The table lists the outward shift of the neighbours, defect formation energy and maximum shift of a host atom of 9 point defects in crystals that contain bismuth, calculated with MACE-MPA-0 in MACE 0.3.16.

| crystal | crystal structure | defect | mean outward shift of neighbours (Å) | defect formation energy (eV) | max. shift of a host atom (Å) |
|---|---|---|---|---|---|
| Au2Bi | cubic Laves | Au vacancy, cell of 23 atoms | −0.1 | 0.383 | 0.137 |
| BiSbTe3 | – | Te vacancy (next to 4 Bi and 2 Sb), sheet, cell of 19 atoms | −0.1 | 1.380 | 0.251 |
| CdBiClO2 | – | Bi vacancy, sheet, cell of 19 atoms | 0.2 | 4.958 | 2.225 |
| LiMgBi | half-Heusler | Mg vacancy, cell of 23 atoms | −0.1 | 1.002 | 0.116 |
| YBi | rock salt | Bi vacancy, cell of 31 atoms | 0.1 | 0.806 | 0.082 |
| NaTi2BiO6 | R3 | Na-on-Ti antisite (6-fold site), cell of 30 atoms | 0.3 | 8.068 | 0.552 |
| Li2BiAsO6 | R3 | Li-on-As antisite, cell of 40 atoms | 0.2 | 5.454 | 0.379 |
| ScGeBiTe4 | – | Bi-on-Sc antisite, sheet, cell of 28 atoms | 0.2 | 2.388 | 0.225 |
| Na6BiSb | P-6m2 | Na vacancy (next to 1 Bi, 7 Na and 3 Sb), cell of 23 atoms | −0.1 | 0.655 | 0.290 |

Compared pair by pair, the crystal whose defect formation energy is higher usually has the larger outward shift of the neighbours too. The tendency does not hold for the Te vacancy in BiSbTe3 and the Bi vacancy in YBi. Although the Te vacancy in BiSbTe3 has a higher defect formation energy (1.380 eV against 0.806 eV), its outward shift of the neighbours of −0.1 Å is smaller than the 0.1 Å of the Bi vacancy in YBi. Averaged over the 3 crystals that contain oxygen, the defect formation energy is 6.160 eV. For the rest it is 1.102 eV. All defects here are neutral, and their energies are for atoms exchanged with the pure elements.